# Computed density and lattice parameter a of selected crystals of space group Pm-3n

This table holds calculated density and lattice parameter a for 11 crystals of space group Pm-3n. The calculations were done in the unnamed plane-wave code at the HSE06 level. One column, the mean atomic mass, comes from the formula rather than from the calculations.

| crystal | density (g/cm³) | mean atomic mass (u) | a (Å) |
|---|---|---|---|
| Ti3Cu | 5.58 | 51.79 | 4.977 |
| V | 6.37 | 50.94 | 4.735 |
| Ti3Pd | 6.51 | 62.51 | 5.033 |
| V3Ge | 7.13 | 56.36 | 4.717 |
| V3Co | 7.28 | 52.94 | 4.589 |
| Nb3Ni | 8.68 | 84.35 | 5.054 |
| Ti3Ir | 9.01 | 83.96 | 4.983 |
| Mo3Si | 9.15 | 78.98 | 4.859 |
| Nb3Rh | 9.41 | 95.41 | 5.125 |
| IrMo3 | 13.21 | 120.02 | 4.942 |
| Ta | 16.20 | 180.95 | 5.294 |

- As a rule, the mean atomic mass is higher where the lattice parameter a is larger, though the rule is not strict.
- Compare Ti3Pd with IrMo3. The lattice parameter a of Ti3Pd is larger (5.033 Å against 4.942 Å), while its mean atomic mass is lower (62.51 u against 120.02 u), contrary to the tendency.
- The 3 crystals that contain vanadium have a mean lattice parameter a of 4.680 Å. For the others, the mean is 5.033 Å.